# Exercise on crystals of three elements: formation energy and volume per atom

The table below lists the formation energy and volume per atom of 11 crystals of three elements, all calculated with AM05 in Quantum ESPRESSO.

```
crystal,structure,formation energy (eV/atom),volume per atom (Å³)
Ag2HgSn,F-43m,0.10,19.996
VOsSb,half-Heusler,-0.01,18.073
NaZnAs,half-Heusler,-0.21,20.324
TiAl2Ag,P-6m2,-0.24,16.033
YGaN2,P4/mmm,-0.66,12.455
TiPdSi,half-Heusler,-0.70,16.325
YInN2,P4/mmm,-0.72,13.577
BaLiAs,P-6m2,-0.92,26.603
YAlN2,P4/mmm,-1.03,11.967
HfWO4,P4/mmm,-2.36,10.206
TaAlO4,I-4m2,-2.81,11.561
```

Crystals with a larger volume per atom mostly have a higher formation energy as well, although this is a tendency rather than a strict rule. A counterexample is found in BaLiAs and TiAl2Ag: 26.603 Å³ against 16.033 Å³ in volume per atom, so BaLiAs has the larger volume per atom, but -0.92 eV/atom against -0.24 eV/atom in formation energy, so its formation energy is lower. Along YAlN2 11.967 Å³, YGaN2 12.455 Å³, YInN2 13.577 Å³, where a single element is replaced by the next one down its group, the volume per atom increases steadily.